# Results for crystals of two elements: maximum zone-centre phonon frequency without LO shift and density

The table gives maximum zone-centre phonon frequency without LO shift and density of 12 crystals of two elements. These are calculated values, obtained with EAM in LAMMPS 22 Jul 2025.

```
crystal             max. phonon at Γ, no LO shift (cm⁻¹)  density (g/cm³)
Au7Mo (Im-3m)                                      154.1           17.829
Ta2Mo3 (I4/mmm)                                    211.9           13.100
Pd5Pt (Pmmm)                                       211.9           13.726
AlAg8 (I4/mmm)                                     215.2            9.664
Fe3Au (Cu3Au type)                                 222.6           11.699
TaMo (Cmmm)                                        224.1           13.819
AlAu2 (I4/mmm)                                     225.2           13.411
Ni3Cu5 (Cm)                                        270.2            8.812
TaCu5 (P6_322)                                     275.1           11.201
Fe5W3 (Im-3m)                                      300.3           13.274
Al7Co (Cmmm)                                       303.1            3.245
Mg2Ag5 (C2/m)                                      304.1            7.604
```

The maximum zone-centre phonon frequency without LO shift ranges from 154.1 cm⁻¹ for Au7Mo to 304.1 cm⁻¹ for Mg2Ag5. Crystals with a higher density mostly have a lower maximum zone-centre phonon frequency without LO shift.

Compare Fe5W3 and AlAg8. Density: 13.274 g/cm³ and 9.664 g/cm³. Maximum zone-centre phonon frequency without LO shift: 300.3 cm⁻¹ and 215.2 cm⁻¹. So Fe5W3 has the higher density but the higher maximum zone-centre phonon frequency without LO shift. With 13.100 g/cm³ and 13.274 g/cm³, Ta2Mo3 and Fe5W3 match in density. In maximum zone-centre phonon frequency without LO shift they differ, at 211.9 cm⁻¹ and 300.3 cm⁻¹. Mean maximum zone-centre phonon frequency without LO shift: 196.7 cm⁻¹ for the 3 crystals that contain molybdenum, 258.6 cm⁻¹ for the rest.